The following table gives calculated values for the longitudinal speed of sound, elastic constant C44 and transverse speed of sound of 16 crystals that contain niobium. All values come from MACE-MPA-0 calculations performed in MACE.

```
crystal,longitudinal speed of sound (km/s),C44 (GPa),transverse speed of sound (km/s)
NbAl5Ni4 (P4/mmm),6.80,124.0,3.6
NbSiC2 (R3m),7.24,62.4,3.8
ZrNb2VN4 (P3m1),8.18,136.7,4.6
TaNbSiC (R3m),5.19,40.5,2.4
NbNi3 (Cu3Au type),5.81,77.5,2.9
TaNb2P3 (P-3m1),5.63,144.4,3.1
KBaZrNbO6 (F-43m),7.22,77.7,4.1
K2NbVO6 (Fm-3m),8.50,93.2,5.0
TiNb2SiC4 (P3m1),6.59,46.5,3.0
Nb2P3 (P-6m2),6.84,70.2,3.7
Nb2Co3Ir3 (P-4m2),5.72,157.8,3.0
Na2Li2TaNb3O12 (R3),5.61,38.2,3.1
Hf3Nb2O10 (I4/mmm),6.64,50.0,3.3
NbCo4W (F-43m),5.55,89.9,2.7
ZrNbN2 (P4/mmm),7.43,58.4,3.5
NbCo2Ir (P4/mmm),5.95,160.7,3.2
```

As a rule, those crystals whose transverse speed of sound is higher also have a longitudinal speed of sound that is higher. Not every pair follows the trend. Na2Li2TaNb3O12, whose transverse speed of sound is higher than that of NbNi3 (3.1 km/s versus 2.9 km/s), has a longitudinal speed of sound of 5.61 km/s, which is lower than the 5.81 km/s found for NbNi3.

The same irregularity appears in the comparison of TaNb2P3 with TiNb2SiC4, where TaNb2P3 combines the higher transverse speed of sound (3.1 km/s, against 3.0 km/s) with a longitudinal speed of sound that is lower (5.63 km/s, against 6.59 km/s). Splitting the table into the 3 crystals that contain tantalum and the remainder gives mean longitudinal speeds of sound of 5.48 km/s and 6.81 km/s, respectively. Among the crystals in the table, K2NbVO6 has the highest longitudinal speed of sound, at 8.50 km/s, while TaNbSiC has the lowest, at 5.19 km/s.